For this comparison I took 12 crystals that contain zinc and calculated their band gap and formation energy with PBEsol, using GPAW 26.7.0. The mean atomic mass is not a result of the calculations. I read it off the formula. As is usual for PBEsol, the calculated band gaps are expected to be smaller than measured ones.

| crystal | structure | band gap (eV) | mean atomic mass (u) | formation energy (eV/atom) |
|---|---|---|---|---|
| ZnSiH2O4 | Pm | 3.3 | 20 | -1.76 |
| ZnAl4CdO8 | F-43m | 3.2 | 30 | -2.56 |
| Zn4Si3GeN8 | P1 | 3.1 | 33 | -0.73 |
| Mg2Zn3CdO6 | Pmmm | 0.9 | 38 | -1.74 |
| LiZnAgS2 | I-4m2 | 0.5 | 49 | -0.47 |
| MgZn3Ge4Te12 | Pm | 0.0 | 102 | -0.10 |
| Zn3Ag3AsP2 | P-6 | 0.0 | 73 | 0.17 |
| Li2ZnIr | F-43m | 0.0 | 68 | -0.13 |
| ZnRu2Ge | P4/mmm | 0.0 | 85 | -0.13 |
| MgZnCd4N4 | P4/mmm | 0.0 | 60 | 0.38 |
| ZnCu2SiO4 | P-3m1 | 0.0 | 36 | -1.02 |
| ZnGeSe3 | R3c | 0.0 | 75 | -0.22 |

The band gap and the formation energy largely move against each other: the larger the one, the lower the other, as a rule. LiZnAgS2 and ZnCu2SiO4 break the pattern. With 0.5 eV, LiZnAgS2 has the larger band gap (against 0.0 eV for ZnCu2SiO4), while its formation energy of -0.47 eV/atom is higher than the -1.02 eV/atom of ZnCu2SiO4.

The 4 crystals that contain oxygen average -1.77 eV/atom in formation energy. The remaining ones average -0.15 eV/atom. Of all the crystals in the table, MgZnCd4N4 has the highest formation energy, 0.38 eV/atom. The lowest formation energy, -2.56 eV/atom, belongs to ZnAl4CdO8.